This table holds the mean nearest-neighbour distance and electronic permittivity for 9 crystals of space group Cmcm. None of it is measured: the numbers were computed with PBEsol, using Quantum ESPRESSO.

| crystal | mean nearest-neighbour distance (Å) | electronic relative permittivity |
|---|---|---|
| CsCu2I3 | 2.81 | 4.70 |
| CsAg2I3 | 2.98 | 4.35 |
| KAgO2 | 2.16 | 4.04 |
| CsCuO2 | 2.09 | 3.93 |
| KCuO2 | 2.02 | 3.88 |
| KAuO2 | 2.17 | 3.60 |
| LiTaO3 | 1.90 | 3.25 |
| NaIO2F2 | 1.98 | 2.89 |
| NaBF4 | 1.56 | 1.78 |

The largest mean nearest-neighbour distance belongs to CsAg2I3, with 2.98 Å, and the smallest mean nearest-neighbour distance to NaBF4, with 1.56 Å. Where the mean nearest-neighbour distance is larger, the electronic permittivity is usually higher too. For KAuO2 and CsCuO2 the rule breaks down. The mean nearest-neighbour distance is 2.17 Å for KAuO2 and 2.09 Å for CsCuO2, while the electronic permittivity is 3.60 for KAuO2 and 3.93 for CsCuO2, so the electronic permittivity of KAuO2 is lower. For KCuO2 2.02 Å, KAgO2 2.16 Å, KAuO2 2.17 Å, where one element steps down its group, the mean nearest-neighbour distance climbs steadily from one member to the next.